Table of mean nearest-neighbour distance and density for crystals of space group Ima2

Here we collect 15 crystals of space group Ima2 and list their mean nearest-neighbour distance and density. All values were calculated with r2SCAN, using the unnamed code.

```
crystal,mean nearest-neighbour distance (Å),density (g/cm³)
SiO2,1.6075,1.86
Al2AsP,2.3966,3.06
Ca2Ga2O5,1.9715,4.58
Ga2SbP,2.4452,4.98
AlIn3P2N2,2.1557,5.06
MoSiC2,1.9199,5.28
Sr2In2O5,2.1641,5.74
Ba2In2O5,2.2153,6.33
PbSeS,2.5155,6.89
TiPbN2,2.0274,7.36
Tl2SeS,2.8197,7.67
TiCoMo,2.4866,8.03
ThLaZn,3.0395,8.77
HfNbSi,2.6622,9.58
HfWSi,2.6001,13.32
```

The largest mean nearest-neighbour distance in the table belongs to ThLaZn, at 3.0395 Å, and the smallest to SiO2, at 1.6075 Å. You will see that mean nearest-neighbour distance and density tend to rise together: where the mean nearest-neighbour distance is larger, the density is mostly higher as well. A counterexample is Ga2SbP, which has a larger mean nearest-neighbour distance than TiPbN2 (2.4452 Å against 2.0274 Å) and still a density that is lower (4.98 g/cm³ against 7.36 g/cm³). The same thing happens for Al2AsP and MoSiC2. Although Al2AsP has the larger mean nearest-neighbour distance of the two (2.3966 Å compared with 1.9199 Å), its density (3.06 g/cm³) is lower than that of MoSiC2 (5.28 g/cm³).